Here 13 crystals that contain tellurium are listed with mean nearest-neighbour distance, band gap and formation energy. These values were calculated in VASP 6.6.1 with optPBE-vdW. The mean atomic mass is not a calculated result. It follows from the formula.

\begin{tabular}{lrrrrr}
\hline
crystal & structure & mean nearest-neighbour distance (Å) & mean atomic mass (u) & band gap (eV) & formation energy (eV/atom) \\
\hline
SiTeS & Ima2 & 2.2965 & 62.6 & 0.99 & -0.35 \\
Ga2TeS2 & I4\_1md & 2.3830 & 66.2 & 1.99 & -0.66 \\
Be5CdTe6 & P31m & 2.4944 & 76.9 & 2.02 & -0.38 \\
TiMoTe2S2 & P-6m2 & 2.6232 & 77.2 & 0.00 & -0.67 \\
MgBe4CdTe6 & P3 & 2.5259 & 78.2 & 2.15 & -0.44 \\
Mg3Be2CdTe6 & Cm & 2.6190 & 80.7 & 2.04 & -0.63 \\
ZrMoTe2S2 & P-6m2 & 2.7194 & 84.4 & 0.00 & -0.70 \\
HfMoTe2S2 & P-6m2 & 2.7080 & 99.0 & 0.00 & -0.65 \\
In3AgAs2Te2 & P-4m2 & 2.7454 & 107.2 & 0.00 & -0.23 \\
ZnInSbTe & R3m & 2.7336 & 107.4 & 0.00 & -0.25 \\
ZnCdTe2 & P3m1 & 2.7415 & 108.2 & 0.52 & -0.43 \\
ZnAgAuGeTe4 & I-4 & 2.7154 & 119.2 & 0.00 & -0.13 \\
La2BiTe & I4\_1/amd & 3.2919 & 153.6 & 0.00 & -1.38 \\
\hline
\end{tabular}

At 3.2919 Å, La2BiTe has the largest mean nearest-neighbour distance in the table. At the other end stands SiTeS, with 2.2965 Å. The table shows a tendency. As the mean nearest-neighbour distance grows, the mean atomic mass mostly grows as well. The tendency fails for In3AgAs2Te2 and ZnAgAuGeTe4. The mean nearest-neighbour distance is 2.7454 Å for In3AgAs2Te2 and 2.7154 Å for ZnAgAuGeTe4. The mean atomic mass is 107.2 u for In3AgAs2Te2 and 119.2 u for ZnAgAuGeTe4, so that of In3AgAs2Te2 is lower. In the series TiMoTe2S2 2.6232 Å, ZrMoTe2S2 2.7194 Å, HfMoTe2S2 2.7080 Å, one element moves down a group. The mean nearest-neighbour distance follows no steady direction.